For 10 crystals of space group I-4 that contain carbon, the band gaps were calculated with HSE06@PBE using GPAW. The results are collected in the following table. All calculations were performed on structures that had been relaxed beforehand with PBEsol. The column for mean atomic mass is computed from the formula of each crystal and is independent of the method used.

| crystal | mean atomic mass (u) | band gap (eV) |
|---|---|---|
| Si4SnC5 | 29.11 | 2.5 |
| ZrSi4C5 | 26.36 | 2.6 |
| Si4PbC5 | 37.96 | 2.8 |
| SnC5N8 | 20.77 | 2.1 |
| Si5CN8 | 18.89 | 3.7 |
| HfC5N8 | 25.04 | 2.2 |
| ZnCdC4S4N4 | 29.29 | 4.8 |
| Si4GeC5 | 24.50 | 2.4 |
| SiC5N8 | 14.30 | 4.2 |
| HfSi4C5 | 35.09 | 2.6 |

No crystal in the table exceeds the band gap of ZnCdC4S4N4, which is 4.8 eV, and none falls below that of SnC5N8, which is 2.1 eV. No clear relation between the mean atomic mass and the band gap can be seen in this table.

Descending one group of the periodic table gives the series Si4GeC5 2.4 eV, Si4SnC5 2.5 eV, Si4PbC5 2.8 eV. The band gap increases steadily along it. Si4SnC5 and ZnCdC4S4N4 differ little in mean atomic mass, with 29.11 u and 29.29 u respectively, but considerably in band gap, with 2.5 eV and 4.8 eV. Averaged over the 5 crystals that contain nitrogen, the band gap is 3.4 eV. For the others, the average is 2.6 eV.